For 11 crystals that contain silicon, the densities of states near the Fermi level were calculated with PBE+D3 using CP2K. The results are given in the table. The calculations used crystal structures that had been relaxed with PBE. The column of mean atomic masses follows from the formulas and requires no calculation of the crystals.

| crystal | mean atomic mass (u) | DOS within 0.2 eV of the Fermi level (states/eV per atom) |
|---|---|---|
| Si2Sb2O (I4/mmm) | 63.14 | 0.36 |
| ZnSiAsP (R3m) | 49.84 | 0.27 |
| SrSi2 (I4_1/amd) | 47.93 | 0.30 |
| Si2As2O (I4/mmm) | 44.40 | 0.25 |
| SrAl2Si2 (P-3m1) | 39.55 | 0.11 |
| Si2GeC (Pmc2_1) | 35.20 | 0.09 |
| SiGeS2O2 (Cmmm) | 32.81 | 0.12 |
| CaSi2 (R-3m) | 32.08 | 0.15 |
| CaAlSi (P-6m2) | 31.72 | 0.32 |
| Al2Si (CdI2 type) | 27.35 | 0.39 |
| Si2P2O (I4/mmm) | 26.82 | 0.21 |

The density of states near the Fermi level ranges from 0.09 states/eV per atom for Si2GeC to 0.39 states/eV per atom for Al2Si. Within this table, the mean atomic mass cannot be inferred from the density of states near the Fermi level. The two show no clear trend. For Si2P2O 0.21 states/eV per atom, Si2As2O 0.25 states/eV per atom, Si2Sb2O 0.36 states/eV per atom, the density of states near the Fermi level grows with each step down the group of the exchanged element.